# Crystals of space group P4/mmm that contain oxygen: maximum atomic spin moment and density

The table below lists maximum atomic spin moment and density for 10 crystals of space group P4/mmm that contain oxygen, calculated with PBEsol in GPAW 26.7.0.

| crystal | max. spin moment of an atom (μB) | density (g/cm³) |
|---|---|---|
| Ba3Fe2SO5 | 3.225 | 5.97 |
| FeSnPb2O6 | 2.799 | 9.14 |
| Sr2VFeO6 | 2.674 | 5.65 |
| Ba2VSbO6 | 1.332 | 6.78 |
| Sr2CaRu3O9 | 1.174 | 6.21 |
| Ce2AlBiO6 | 1.092 | 7.52 |
| Ce2TiAlO6 | 1.042 | 6.68 |
| YTiAl2O6 | 0.880 | 4.92 |
| TaRuPb2O6 | 0.697 | 10.34 |
| SrNiO2 | 0.444 | 5.88 |

- There is no discernible trend of maximum atomic spin moment with density among these entries.
- Ba3Fe2SO5 and SrNiO2 have nearly the same density (5.97 g/cm³ and 5.88 g/cm³) but clearly different maximum atomic spin moment (3.225 μB and 0.444 μB).
- For the 3 entries that contain iron, the average maximum atomic spin moment comes to 2.899 μB, and for the remainder to 0.952 μB.